**Crystals of space group Pnnm that contain selenium: density, mean nearest-neighbour distance and lattice parameter c**

The following table gathers calculated density, mean nearest-neighbour distance and lattice parameter c for 8 crystals of space group Pnnm that contain selenium. The calculations were performed in UPET at the PET-OMat-S level. Unlike the other columns, the mean atomic mass is fixed by the formula alone and was not calculated.

| crystal | density (g/cm³) | mean nearest-neighbour distance (Å) | c (Å) | mean atomic mass (u) |
|---|---|---|---|---|
| FeSe2 | 7.13 | 2.3630 | 3.5889 | 71 |
| CoSe2 | 6.93 | 2.4074 | 3.6412 | 72 |
| RuSe2 | 7.66 | 2.4711 | 3.7953 | 86 |
| CuSe2 | 6.17 | 2.4474 | 3.8191 | 74 |
| AlSe | 3.22 | 2.4581 | 3.8472 | 53 |
| GaSe | 4.51 | 2.4912 | 3.8989 | 74 |
| AuSe2 | 7.21 | 2.4708 | 3.9289 | 118 |
| PtSe2 | 9.18 | 2.5728 | 3.9302 | 118 |

A larger mean nearest-neighbour distance tends to accompany a larger lattice parameter c in this table. Compare RuSe2 with AlSe: the mean nearest-neighbour distance is larger for RuSe2 (2.4711 Å, against 2.4581 Å), whereas the lattice parameter c is smaller (3.7953 Å, against 3.8472 Å). At 2.5728 Å, the mean nearest-neighbour distance of PtSe2 is the largest in the table, whereas that of FeSe2, at 2.3630 Å, is the smallest.